Using UPET with PET-OMat-S, the outward shift of the neighbours, defect formation energy and maximum shift of a host atom of 16 point defects in crystals that contain nitrogen were calculated, and they are listed in the following table.

```
crystal    crystal structure                                                                  defect  mean outward shift of neighbours (Å)  defect formation energy (eV)  max. shift of a host atom (Å)
La3InN                 Pm-3m                                            In vacancy, cell of 39 atoms                                   0.0                          2.83                          0.034
Hf2TiCN2                P3m1                               N vacancy (site 4 of 4), cell of 35 atoms                                   0.0                          3.61                          0.047
Hf4N3                 I4/mmm                               N vacancy (site 2 of 2), cell of 34 atoms                                   0.0                          0.11                          0.049
Ti4NbN5                 R-3m                                     Ti-on-Nb antisite, cell of 40 atoms                                  -0.1                         -1.59                          0.068
TiMoN2                 P-6m2                                            Ti vacancy, cell of 35 atoms                                   0.1                          2.25                          0.082
TaMoN2                 P-3m1                       Mo-on-Ta antisite (site 1 of 2), cell of 32 atoms                                   0.0                          0.74                          0.084
Sc3In2N5                R-3m                               N vacancy (site 3 of 3), cell of 29 atoms                                   0.1                          3.95                          0.086
ZrTi3C3N                 R3m                               C vacancy (site 1 of 3), cell of 31 atoms                                   0.1                          1.09                          0.101
Zr3NbN4               I4/mmm                              Zr vacancy (site 3 of 3), cell of 31 atoms                                   0.1                          2.77                          0.117
YSc2InN4               I-4m2  In vacancy, −0.75% biaxial strain in the (001) plane, cell of 39 atoms                                   0.1                          3.59                          0.120
Zr4HfC2N3                R3m                              Zr vacancy (site 1 of 4), cell of 29 atoms                                   0.1                          5.15                          0.122
Si2GeN4                  R3m                               N vacancy (site 3 of 4), cell of 27 atoms                                   0.0                          3.53                          0.132
GaAl3N4                P-43m                                            Ga vacancy, cell of 31 atoms                                   0.2                          7.35                          0.151
ZrNb2CN2              I4/mmm                                            Nb vacancy, cell of 29 atoms                                   0.1                          1.71                          0.202
Al3B5N8                   Cm                               B vacancy (site 4 of 5), cell of 31 atoms                                   0.2                          6.94                          0.297
AlGaInN3                  Cm               N vacancy (next to 1 Al, 2 Ga and 1 In), cell of 35 atoms                                   0.1                          2.31                          0.709
```

- As a tendency, the outward shift of the neighbours increases with the maximum shift of a host atom, so crystals with a larger maximum shift of a host atom mostly show a larger outward shift of the neighbours.
- The tendency does not hold for the N vacancy in Si2GeN4 and the Ti vacancy in TiMoN2. Although the maximum shift of a host atom of the N vacancy in Si2GeN4 is larger (0.132 Å against 0.082 Å), its outward shift of the neighbours is smaller (0.0 Å against 0.1 Å).
- Taking the 3 crystals that contain aluminium separately, their mean maximum shift of a host atom is 0.386 Å, compared with 0.096 Å for the remaining crystals.
- The N vacancy in AlGaInN3 has the largest maximum shift of a host atom in the table, 0.709 Å, and the In vacancy in La3InN has the smallest, 0.034 Å.

The defect energies are for neutral defects, with atoms exchanged with the pure elements.